Using ABINIT at the WC level, the band gaps were obtained for 16 crystals of two elements. They are listed below. Structural relaxation had been carried out beforehand with LDA. The mean atomic mass column is obtained from the formula, not from the calculations.

```
crystal    structure  mean atomic mass (u)  band gap (eV)
AlN         wurtzite                 20.49           4.27
GaP             R-3m                 50.35           0.67
WO2           rutile                 71.95           0.00
GaP      zinc blende                 50.35           1.40
Hf5Nb3            Pm                146.40           0.00
GaP        NiAs type                 50.35           0.00
ZrO2        fluorite                 41.07           3.39
VO2           rutile                 27.65           0.00
SnO2          rutile                 50.24           1.12
ZrO2          rutile                 41.07           3.65
ZrO2        I4_1/amd                 41.07           3.95
GaP         wurtzite                 50.35           1.36
NbO2          rutile                 41.63           0.00
AlN        NiAs type                 20.49           4.97
SiO2          P3_121                 20.03           5.96
AlN             Pa-3                 20.49           2.31
```

Compare ZrO2 (rutile) and NbO2: the mean atomic mass is 41.07 u and 41.63 u, practically the same, but the band gap is 3.65 eV and 0.00 eV. Where the mean atomic mass is higher, the band gap is mostly smaller.

GaP (zinc blende) and VO2 go against this: GaP (zinc blende) has the higher mean atomic mass (50.35 u against 27.65 u), yet its band gap is larger (1.40 eV against 0.00 eV). Averaged over the 3 crystals that contain aluminium, the band gap is 3.85 eV, against 1.65 eV for the rest.